The table below lists the density and volume per atom of 6 elemental crystals, all calculated with RPBE in VASP.

```
crystal  structure  density (g/cm³)  volume per atom (Å³)
Co             bcc              9.1                  10.8
Sn        I4_1/amd              6.7                  29.3
Ga          P2_1/m              5.8                  20.0
Ga            Cmce              5.5                  21.2
Ge        P4_32_12              5.4                  22.1
C           P6/mmm              2.1                   9.4
```

The volume per atom is largest for Sn (29.3 Å³) and smallest for C (9.4 Å³). In this table the density and the volume per atom show no clear relation to each other. The relation we use throughout is simple. Density is the mean atomic mass over the volume per atom, and with units of u and Å³ the result must be multiplied by 1.6605 to give g/cm³.